On the net spin moments per atom of crystals that contain barium

The table below lists the net spin moments per atom of 7 crystals that contain barium, which I calculated with AM05 in Quantum ESPRESSO. Before these calculations, the structures had been relaxed with another method, namely PBEsol. I have included the mean atomic mass, but it was not calculated in the same sense as the other columns. It comes from the formula alone.

```
crystal        structure  mean atomic mass (u)  net moment per atom (μB)
Ba2MnCu2Se2O2     I4/mmm                  71.8                       0.5
Ba2SrIrO6          Fm-3m                  65.0                       0.3
Ba2CoCu2Se2O2     I4/mmm                  72.3                       0.2
Ba4TiRuSn2O12     I4/mmm                  56.4                       0.1
Ba2NiCu2Se2O2     I4/mmm                  72.3                       0.0
Ba2IrBiO6          Fm-3m                  77.2                       0.0
BaMn2As2          I4/mmm                  79.4                       0.0
```

If I compare two crystals from the table, the one with the larger net spin moment per atom more often than not has the lower mean atomic mass. I would point to Ba2MnCu2Se2O2 and Ba4TiRuSn2O12 as a case that goes against this. Although Ba2MnCu2Se2O2 has the larger net spin moment per atom (0.5 μB, compared with 0.1 μB), its mean atomic mass (71.8 u) is higher than that of Ba4TiRuSn2O12 (56.4 u).